Calculations with HSE06 in VASP provided the ionisation energy, minimum direct gap and electron affinity for the 17 films that contain silicon in the following table. The crystal structures were relaxed with PBEsol before these calculations.

| crystal | crystal structure | film | ionisation energy (eV) | minimum direct gap (eV) | electron affinity (eV) |
|---|---|---|---|---|---|
| Si3Ge(11-20) | P3m1 | 3.9 Å, H-capped | 6.06 | 3.969 | 2.3 |
| ZrSiC2(11-20) | R3m | 6.6 Å | 3.96 | 1.619 | 2.5 |
| CaMgSi(010) | – | 9 Å, Mg at the surface | 3.46 | 0.735 | 2.8 |
| SiGe5(100) | Imm2 | 8.0 Å, H-capped | 4.91 | 1.915 | 3.0 |
| Si3Ge2Sn(11-20) | P3m1 | 6.0 Å, H-capped | 5.17 | 2.120 | 3.1 |
| TiSiC2(11-20) | R3m | 6.3 Å | 4.66 | 1.758 | 3.1 |
| Mg4SiGe(11-20) | R-3m | 9.0 Å | 4.03 | 0.943 | 3.1 |
| Si3Ge2(110) | C2/m | 7.7 Å, H-capped | 5.28 | 2.351 | 3.1 |
| Si2Ge3Sn(010) | Cm | 8.1 Å, H-capped | 4.96 | 1.830 | 3.1 |
| SiSn(100) | Imm2 | 8.4 Å, H-capped | 4.92 | 1.728 | 3.2 |
| Si3SeO5(110) | – | 11 Å, Se at the surface | 7.21 | 3.759 | 3.5 |
| SiGe3H(010) | – | 13 Å, H-capped, H at the surface | 4.66 | 1.064 | 3.6 |
| SiGe(010) | Imm2 | 19.4 Å, H-capped | 4.65 | 1.171 | 3.7 |
| SiGeSn(001) | C2/m | 16.0 Å, H-capped | 4.92 | 1.399 | 3.7 |
| SiGe5C6(10-10) | P31m | 9.5 Å | 4.88 | 1.216 | 4.0 |
| Si2P2S(010) | Cmc2_1 | 12.5 Å | 6.02 | 2.115 | 4.1 |
| SiSnSeO3(010) | – | 9 Å, Se at the surface | 5.96 | 1.711 | 4.4 |

- Crystals with a higher ionisation energy mostly have a larger minimum direct gap as well.
- Compared with TiSiC2(11-20), SiGeSn(001) has the higher ionisation energy (4.92 eV against 4.66 eV), but its minimum direct gap, 1.399 eV, is smaller than the 1.758 eV of TiSiC2(11-20).
- The minimum direct gap ranges from 0.735 eV for CaMgSi(010) to 3.969 eV for Si3Ge(11-20).
- A close match in ionisation energy does not mean a close match in minimum direct gap: Si3Ge(11-20) and SiSnSeO3(010) have 6.06 eV and 5.96 eV, but 3.969 eV and 1.711 eV.